## Effective electron mass, effective hole mass and band gap of crystals of four elements

The following table holds calculated effective electron mass, effective hole mass and band gap for 11 crystals of four elements. We run all calculations with mBJ in VASP. A relaxation with HSE06 provides the crystal structures for these calculations.

\begin{tabular}{lrrrr}
\hline
crystal & structure & electron mass (mₑ) & hole mass (mₑ) & band gap (eV) \\
\hline
LiAl2AgS4 & I-4 & 0.3 & 2.0 & 3.753 \\
MgZnC2N4 & P2/m & 0.7 & 1.2 & 3.644 \\
LiAl2AgSe4 & I-4 & 0.3 & 1.8 & 3.023 \\
SrTaNO2 & P4mm & 0.6 & 1.5 & 2.705 \\
Be2Cd3Se4S & I-4m2 & 0.2 & 0.5 & 2.158 \\
Al2CuAuS4 & I-4 & 0.3 & 1.9 & 1.892 \\
MgBe3Ge4P8 & C2 & 0.6 & 0.4 & 1.732 \\
Zn2GaAgS4 & Ama2 & 0.3 & 0.9 & 1.587 \\
YSc2InN4 & P4mm & 0.4 & 0.5 & 1.373 \\
MgAg2SnSe4 & I-42m & 0.2 & 0.5 & 0.971 \\
Ga4InSb4P & I-4 & 0.1 & 0.1 & 0.910 \\
\hline
\end{tabular}

Crystals with a larger effective hole mass mostly have a larger band gap as well. One departure is seen for Al2CuAuS4, whose effective hole mass of 1.9 mₑ is larger than the 1.2 mₑ of MgZnC2N4, while its band gap of 1.892 eV is smaller than the 3.644 eV of MgZnC2N4. Of all crystals in the table, LiAl2AgS4 has the largest effective hole mass (2.0 mₑ) and Ga4InSb4P the smallest (0.1 mₑ). A mean effective hole mass of 1.9 mₑ holds for the 3 crystals that contain aluminium, against 0.7 mₑ for the remaining ones.